For each of 18 zirconium-doped crystals, the table gives change in volume per atom and substitution energy. The values come from calculations with PBEsol, carried out in VASP.

```
crystal,crystal structure,defect,change in volume (%),substitution energy (eV)
HfSn3O8,Pmmm,"Zr-doped, cell of 24 atoms",0.618,-4.908
Cu2ZnSnS4,I-42m,"Zr-doped, cell of 32 atoms",2.908,-0.614
TaNbC2,P-6m2,"Zr-doped, cell of 32 atoms",0.886,-0.363
NbSiC2,P3m1,"Zr-doped, cell of 32 atoms",0.986,-0.302
HfSiS,P4/nmm,"Zr-doped, −1% biaxial strain in the (001) plane, cell of 24 atoms",0.244,-0.220
ScP,rock salt,"Zr-doped, cell of 32 atoms",-0.103,-0.119
TiAl6W,C2/m,"Zr-doped, cell of 48 atoms",0.909,-0.067
Ti3TaSi4,Pmmm,"Zr-doped, cell of 32 atoms",1.493,0.150
HfTi3C3N,R3m,"Zr-doped, cell of 32 atoms",0.270,0.294
Hf2SiSnO8,I-4m2,"Zr-doped, cell of 24 atoms",0.473,0.319
TiMo,CsCl type,"Zr-doped, cell of 32 atoms",1.170,0.379
Ti2AlC,P6_3/mmc,"Zr-doped, cell of 32 atoms",1.626,0.416
YC2,I4/mmm,"Zr-doped, cell of 24 atoms",-2.486,0.612
Ta2O5,Cmmm,"Zr-doped, cell of 28 atoms",1.472,0.734
ScTaPd6,P4/mmm,"Zr-doped, cell of 32 atoms",0.351,0.932
LaAl6,P4/nbm,"Zr-doped, cell of 28 atoms",-3.180,1.053
Al2O3,R-3c,"Zr-doped, cell of 40 atoms",3.392,3.023
LaAlO3,Imma,"Zr-doped, cell of 40 atoms",-0.361,3.370
```

Zr-doped HfSn3O8 has the lowest substitution energy in the table, at −4.908 eV. The highest substitution energy, 3.370 eV, is found for Zr-doped LaAlO3. In this set, the change in volume per atom shows no clear dependence on the substitution energy. Mean substitution energy: −1.734 eV for the 3 crystals that contain tin, 0.659 eV for the rest. The energies listed are for neutral defects, with the pure elements as the reservoir for exchanged atoms.